**Crystals that contain barium and their computed densities of states near the Fermi level**

Below are densities of states near the Fermi level of 9 crystals that contain barium. They come from TPSS calculations run in VASP 6.6.1. The geometries used here were relaxed with PBEsol first. The mean atomic mass comes directly from the formula, not from the calculations.

```
crystal      structure  mean atomic mass (u)  DOS within 0.2 eV of the Fermi level (states/eV per atom)
BaSrZrNbO6       F-43m                 50.51                                                      0.205
BaAl4           I4/mmm                 49.05                                                      0.270
Ba2TiRuO6       P4/mmm                 51.96                                                      0.324
Ba2TaRuO6        Fm-3m                 65.27                                                      0.324
BaPb              Cmcm                172.26                                                      0.443
Ba3Zr3Sn2C2      P-4m2                 94.71                                                      0.608
BaRh2P2         I4/mmm                 81.02                                                      0.621
BaY2Zr           P-6m2                101.59                                                      1.305
BaLa2Zr          P-6m2                126.59                                                      1.446
```

The mean atomic mass and the density of states near the Fermi level tend to rise together. BaPb and BaRh2P2 go against the tendency. The mean atomic mass is higher for BaPb, at 172.26 u against 81.02 u. Its density of states near the Fermi level is still lower, at 0.443 states/eV per atom against 0.621 states/eV per atom.